The 12 point defects in crystals that contain magnesium in the table were treated with r2SCAN in VASP, and their maximum shift of a host atom and outward shift of the neighbours are given as calculated.

| crystal | crystal structure | defect | max. shift of a host atom (Å) | mean outward shift of neighbours (Å) |
|---|---|---|---|---|
| MgCdTe2 | P-4m2 | Cd-on-Mg antisite, cell of 32 atoms | 0.04 | 0.04 |
| MgHf | R-3m | Mg vacancy, cell of 31 atoms | 0.06 | -0.03 |
| MgSe | rock salt | Mg vacancy, cell of 53 atoms | 0.07 | 0.07 |
| MgCdS2 | P3m1 | Cd-on-Mg antisite, cell of 36 atoms | 0.10 | 0.09 |
| Mg3CdCu8 | P-4m2 | Cu-on-Mg antisite (next to 12 Cu and 4 Mg), cell of 24 atoms | 0.11 | -0.04 |
| MgSiAs2 | I-42d | Si-on-Mg antisite, cell of 32 atoms | 0.15 | -0.15 |
| MgAu | CsCl type | Mg-on-Au antisite, cell of 32 atoms | 0.15 | 0.11 |
| Li2MgPb | Heusler | Mg vacancy, cell of 31 atoms | 0.20 | -0.20 |
| MgScGaO4 | Imma | Ga vacancy, cell of 27 atoms | 0.32 | 0.28 |
| Mg2ZnTe2S | P3m1 | Te vacancy (next to 4 Mg), cell of 23 atoms | 0.38 | -0.34 |
| MgZnAl2Ga2O8 | Imm2 | O vacancy (next to 2 Al, 1 Ga and 1 Mg), cell of 27 atoms | 0.46 | -0.05 |
| MgZnO2 | Cm | Mg vacancy (site 1 of 2), cell of 35 atoms | 0.54 | 0.28 |

The maximum shift of a host atom ranges from 0.04 Å for the Cd-on-Mg antisite in MgCdTe2 to 0.54 Å for the Mg vacancy in MgZnO2. Knowing the maximum shift of a host atom of a crystal in this set says little about its outward shift of the neighbours. Crystals that contain zinc, 3 in number, average 0.46 Å in maximum shift of a host atom, while the remainder average 0.13 Å.